Density, volume per atom and formation energy of crystals that contain lithium

UPET 0.3.1 calculations with PET-OMAD-S gave the density, volume per atom and formation energy of the 8 crystals that contain lithium in the table. Unlike the other columns, the mean atomic mass is fixed by the formula alone.

```
crystal	structure	mean atomic mass (u)	density (g/cm³)	volume per atom (Å³)	formation energy (eV/atom)
LiCuAg2Se2	P-6m2	74.0	7.47	16.4	-0.25
Li2CuGe	F-43m	37.5	4.91	12.7	-0.34
Na2LiPb	F-43m	65.0	4.36	24.8	-0.17
LiZnPSe4	I-4	59.9	4.09	24.3	-0.48
LiAlSe2	I-42d	48.0	3.48	22.9	-1.05
LiInS2	I-42d	46.5	3.44	22.4	-0.95
Ca3Li	Cu3Au type	31.8	1.45	36.4	0.05
Li4H3Cl	Pm-3m	8.3	1.21	11.3	-0.67
```

The density is highest for LiCuAg2Se2 (7.47 g/cm³) and lowest for Li4H3Cl (1.21 g/cm³). A higher density generally goes with a higher mean atomic mass here, though not in every case. The tendency fails for Li2CuGe compared with LiZnPSe4. Its density is higher (4.91 g/cm³ against 4.09 g/cm³), but its mean atomic mass is lower (37.5 u against 59.9 u). More volume per atom makes LiZnPSe4 less dense than Li2CuGe even though its atoms are heavier. The volumes per atom are 24.3 Å³ and 12.7 Å³.